Below, the volume per atom, density and formation energy of 7 crystals of space group C2/m are shown. These values were obtained from PBE calculations in VASP 6.6.1.

| crystal | volume per atom (Å³) | density (g/cm³) | formation energy (eV/atom) |
|---|---|---|---|
| Sr2TaSnO6 | 14.370 | 6.60 | −2.561 |
| AlInSi2O7 | 11.073 | 4.23 | −2.539 |
| VO2 | 11.462 | 4.01 | −2.393 |
| Sc5InN6 | 11.787 | 4.97 | −1.521 |
| NiIrSi4 | 14.468 | 6.95 | −0.455 |
| BaCaAl8 | 22.581 | 2.89 | −0.207 |
| GaIn2Sb2P | 27.033 | 5.87 | 0.027 |

The volume per atom ranges from 11.073 Å³ for AlInSi2O7 to 27.033 Å³ for GaIn2Sb2P. A tendency is seen between formation energy and volume per atom. Where the formation energy is higher, the volume per atom is mostly larger too. Against this tendency, the volume per atom of VO2 (11.462 Å³) is smaller than that of Sr2TaSnO6 (14.370 Å³), although VO2 has a higher formation energy (−2.393 eV/atom against −2.561 eV/atom). A mean volume per atom of 12.302 Å³ is obtained for the 3 crystals that contain oxygen. The remaining crystals give 18.967 Å³.

PBE usually gives volumes slightly larger than measured. Densities are therefore slightly too low.